**Calculated distance to the site's neighbours and change in volume per atom for point defects in crystals that contain niobium**

We calculated distance to the site's neighbours and change in volume per atom for 12 point defects in crystals that contain niobium. All values come from MACE-MPA-0 calculations carried out in MACE.

```
crystal,crystal structure,defect,mean distance to neighbours (Å),change in volume (%)
Nb,bcc,3.12% V,2.831,-0.704
Ta2NbIr,Heusler,25% Pd,2.823,0.117
NbW4,R-3m,14.3% Ta,2.783,0.002
Zr4Nb2C3N3,P-3m1,16.7% P,2.631,2.847
Zr3NbC4,R-3m,"Na-doped, cell of 32 atoms",2.446,0.664
NbCrW2N4,P3m1,4.17% S,2.300,1.500
NbWC,P4/nmm,"Zr-doped, cell of 24 atoms",2.300,1.131
TiNbC,P3m1,"Zr-doped, cell of 27 atoms",2.262,1.434
TiNb2CN2,I4mm,25% O,2.245,0.239
HfNb5N6,P-6m2,16.7% C,2.221,1.190
TiNb3N4,Imm2,5% C,2.215,0.302
Nb2Mo2CN3,P3m1,12.5% V,2.187,-1.232
```

- Of all the entries, Nb with 3.12% V reaches the largest distance to the site's neighbours and Nb2Mo2CN3 with 12.5% V the smallest, with 2.831 Å and 2.187 Å respectively.
- In this table, change in volume per atom and distance to the site's neighbours show no clear relation to each other.
- The 6 crystals that contain nitrogen have a mean distance to the site's neighbours of 2.300 Å, compared with 2.574 Å for the others.